Calculated maximum gap near the Fermi level and maximum shift of a host atom for point defects in crystals that contain tantalum

The values of maximum gap near the Fermi level and maximum shift of a host atom shown here for 11 point defects in crystals that contain tantalum were obtained from calculations with PBE, run in VASP.

| crystal | crystal structure | defect | max. gap near the Fermi level (eV) | max. shift of a host atom (Å) |
|---|---|---|---|---|
| Ta2Cd2O7 | Fd-3m | O vacancy (4-fold site), cell of 43 atoms | 0.93 | 0.02 |
| Ba2ScTaO6 | Amm2 | O vacancy (next to 1 Ta), cell of 29 atoms | 1.35 | 0.14 |
| LaTaO4 | P2_1/c | Cu interstitial, cell of 25 atoms | 2.32 | 0.19 |
| Li2TaNbO6 | Amm2 | O vacancy (next to 1 Li, 1 Nb and 1 Ta), cell of 29 atoms | 2.37 | 0.21 |
| YTaO4 | P2/c | Li interstitial, cell of 25 atoms | 4.16 | 0.24 |
| Y2TaNbO8 | C2 | Nb interstitial, cell of 25 atoms | 2.19 | 0.28 |
| Ba2TaBiO6 | R-3 | Ba vacancy, cell of 39 atoms | 2.87 | 0.39 |
| TaNbO5 | Pmm2 | Cu interstitial, cell of 29 atoms | 0.57 | 0.40 |
| LaYTa2O8 | P2 | Y interstitial, cell of 25 atoms | 2.09 | 0.49 |
| TaInO4 | P2/c | In interstitial, cell of 25 atoms | 1.86 | 0.61 |
| TaAsO5 | P4/nmm | Ta interstitial, cell of 29 atoms | 2.23 | 1.22 |

Among these crystals, the Ta interstitial in TaAsO5 has the largest maximum shift of a host atom, 1.22 Å, and the O vacancy in Ta2Cd2O7 has the smallest, 0.02 Å. No clear connection between maximum shift of a host atom and maximum gap near the Fermi level can be seen among these crystals.